## Table of mean nearest-neighbour distance and formation energy for crystals that contain zirconium

For 16 crystals that contain zirconium, the mean nearest-neighbour distance and formation energy were calculated with r2SCAN+rVV10 in VASP and are given in the table. The mean atomic mass is not a calculated result. It follows from the formula.

```
crystal	mean nearest-neighbour distance (Å)	formation energy (eV/atom)	mean atomic mass (u)
ZrIr3 (Cu3Au type)	2.795	-0.82	166.97
ZrPtSe4 (P-3m1)	2.603	-1.01	100.36
ZrHfSe4 (P2/m)	2.671	-1.56	97.60
Zr3Ge2Pb3C4 (P3m1)	2.298	0.44	90.71
ZrHf3Al2C2 (P3m1)	2.445	-0.81	88.09
ZrWSe2S2 (P3m1)	2.554	-1.04	82.85
ZrHfCN (P3m1)	2.293	-1.46	73.93
ZrInNi4 (F-43m)	2.557	-0.40	73.47
ZrHfC2 (P4/mmm)	2.333	-1.13	73.43
Zr2As2S (P-3m1)	2.639	-1.05	72.87
ZrHfS4 (P3m1)	2.552	-1.87	66.33
ZrTiPb2O6 (Fm-3m)	2.144	-2.72	64.95
Zr2P2S (P-3m1)	2.616	-1.11	55.29
Zr2CS2 (I4/mmm)	2.401	-1.07	51.72
Zr3HfO8 (P-4m2)	2.072	-3.87	48.35
ZrSiO4 (I-4m2)	1.825	-3.17	30.55
```

Mean atomic mass and formation energy tend to rise together in this table. The tendency fails for ZrHfSe4 and ZrInNi4. Although ZrHfSe4 has the higher mean atomic mass (97.60 u against 73.47 u), its formation energy is lower (−1.56 eV/atom against −0.40 eV/atom).

The highest formation energy in the table belongs to Zr3Ge2Pb3C4 (0.44 eV/atom), the lowest to Zr3HfO8 (−3.87 eV/atom). Averaged over the 3 crystals that contain oxygen, the formation energy is −3.25 eV/atom. For the remaining crystals it is −0.99 eV/atom.